## Mean nearest-neighbour distance and band gap of crystals of space group P6_3

We consider 9 crystals of space group P6_3. Their mean nearest-neighbour distance and band gap were calculated with GPAW at the PBEsol level and are listed below. The mean atomic mass is included for reference. It is derived from the formula, not from the calculations.

```
crystal   mean atomic mass (u)  mean nearest-neighbour distance (Å)  band gap (eV)
SbI3                       126                                 2.91            1.0
SbBr3                       90                                 2.59            2.1
SbCl3                       57                                 2.41            3.1
LuH3O3                      32                                 1.17            3.8
NaBeAgF4                    31                                 1.77            2.4
RbNaBeF4                    28                                 1.84            6.3
KNaBeF4                     21                                 1.81            6.2
YH3O3                       20                                 1.18            4.0
SiCO4                       17                                 1.42            6.1
```

On the whole, the crystals with the larger mean nearest-neighbour distance are also those with the higher mean atomic mass. Not every pair follows this pattern. For KNaBeF4 the mean nearest-neighbour distance is 1.81 Å and for LuH3O3 it is 1.17 Å, so KNaBeF4 has the larger mean nearest-neighbour distance, yet the mean atomic mass of KNaBeF4, 21 u, is lower than the 32 u of LuH3O3. The mean nearest-neighbour distance ranges from 1.17 Å for LuH3O3 to 2.91 Å for SbI3. The mean nearest-neighbour distance increases at every step of the series SbCl3 2.41 Å, SbBr3 2.59 Å, SbI3 2.91 Å, in which one element is replaced by the next one down its group.